**Crystals of space group Pmm2 compared by mean nearest-neighbour distance and density**

We start from 10 crystals of space group Pmm2. For each of them the table gives the mean nearest-neighbour distance and density, calculated at the PBEsol level with VASP 6.6.1.

```
crystal       mean nearest-neighbour distance (Å)  density (g/cm³)
Ba2In2O5                                   2.1985             6.51
Si11C                                      2.2003             2.45
K2Sc2TeSO2                                 2.3235             2.96
Si3Ge4Pb                                   2.4330             5.18
Al4In4Sb5As3                               2.6246             4.96
La2HSe2I                                   2.6832             5.91
TiTa                                       2.6932            11.08
ZnIn2SnSb4                                 2.7274             5.68
In2Cd3Pt3                                  2.8510            13.31
Hf5Nb                                      2.8689            13.16
```

Of the crystals in the table, In2Cd3Pt3 has the highest density, 13.31 g/cm³, and Si11C has the lowest, 2.45 g/cm³. Compare the mean nearest-neighbour distance with the density: where one is larger, the other is usually higher too. Al4In4Sb5As3 and Ba2In2O5 go against this. The mean nearest-neighbour distance is larger for Al4In4Sb5As3 (2.6246 Å) than for Ba2In2O5 (2.1985 Å), whereas the density of Al4In4Sb5As3, 4.96 g/cm³, is lower than that of Ba2In2O5, 6.51 g/cm³. Although La2HSe2I and TiTa agree closely in mean nearest-neighbour distance (2.6832 Å and 2.6932 Å), the density of La2HSe2I is 5.91 g/cm³ and that of TiTa is 11.08 g/cm³.